# Computed maximum atomic spin moment and band gap for a set of crystals that contain oxygen

The table below lists the maximum atomic spin moment and band gap of 11 crystals that contain oxygen, calculated with TASK in VASP 6.6.1. Structural relaxation was carried out separately, using PBEsol, before the properties were calculated. The calculations do not produce the mean atomic mass, which is determined by the formula of each crystal.

| crystal | structure | max. spin moment of an atom (μB) | band gap (eV) | mean atomic mass (u) |
|---|---|---|---|---|
| Cd5CuO6 | P31m | 0.69 | 0.00 | 60.1 |
| NiO | R-3m | 1.55 | 2.15 | 37.3 |
| Cd5NiO6 | P31m | 1.74 | 0.00 | 59.7 |
| SmCuO3 | cubic perovskite | 5.05 | 0.00 | 52.4 |
| GdInO3 | P-3m1 | 6.74 | 2.60 | 64.0 |
| GdInO3 | P3m1 | 6.74 | 3.02 | 64.0 |
| GdSiO | R-3m | 6.74 | 0.94 | 67.1 |
| GdBi2ClO4 | P4/mmm | 6.74 | 2.17 | 84.3 |
| Gd2O3 | R-3c | 6.75 | 5.56 | 72.5 |
| Gd2O3 | P-3m1 | 6.75 | 5.04 | 72.5 |
| GdGaO3 | R3c | 6.76 | 5.60 | 55.0 |

Sorting the table by band gap shows the maximum atomic spin moment generally increasing as well, with some exceptions. Compare NiO with SmCuO3: the former has the larger band gap, at 2.15 eV against 0.00 eV, but its maximum atomic spin moment of 1.55 μB is smaller than the 5.05 μB of SmCuO3. A near-identical band gap, 2.15 eV for NiO and 2.17 eV for GdBi2ClO4, does not bring a similar maximum atomic spin moment. The values are 1.55 μB and 6.74 μB. Averaged over the 7 crystals that contain gadolinium, the maximum atomic spin moment is 6.75 μB. The remaining crystals average 2.26 μB. GdGaO3 tops the table for maximum atomic spin moment with 6.76 μB, while Cd5CuO6 comes last with 0.69 μB.